# Results for crystals that contain sulfur: density, formation energy and Debye temperature

The following table gives the density, formation energy and Debye temperature for 10 crystals that contain sulfur. The values are results of SevenNet-l3i5 calculations run in SevenNet. Mean atomic masses are also listed. They follow from the formula of each crystal rather than from the calculations.

| crystal | structure | density (g/cm³) | mean atomic mass (u) | formation energy (eV/atom) | elastic Debye temperature (K) |
|---|---|---|---|---|---|
| Cd3CS | Pmmm | 5.947 | 76.26 | 0.4368 | 165.42 |
| Cu2S | Cmcm | 5.305 | 53.05 | -0.1420 | 205.67 |
| Cd4Te3S | Pmm2 | 5.345 | 108.06 | -0.4965 | 161.84 |
| Cd4Te2SeS | Amm2 | 5.299 | 101.98 | -0.5315 | 163.90 |
| AlAgTeS | P1 | 4.653 | 73.63 | -0.5334 | 201.21 |
| Pb2SeS | R-3m | 7.631 | 131.36 | -0.5524 | 188.19 |
| Zn4Te2SeS | Amm2 | 5.082 | 78.47 | -0.5817 | 227.31 |
| Zn4TeSe2S | P-42m | 4.973 | 72.39 | -0.6543 | 233.58 |
| ScTaPb2S6 | C2/m | 5.963 | 83.27 | -0.9631 | 222.25 |
| La2TeSO2 | Aem2 | 5.910 | 78.25 | -2.5522 | 260.42 |

In general, the formation energy is lower where the Debye temperature is higher. A counterexample is provided by Cd3CS and Cd4Te3S. The former has the higher Debye temperature, 165.42 K as opposed to 161.84 K, but the higher formation energy, 0.4368 eV/atom as opposed to -0.4965 eV/atom. These calculations do not establish that each of the crystals can be prepared, and some have so far been described only on paper.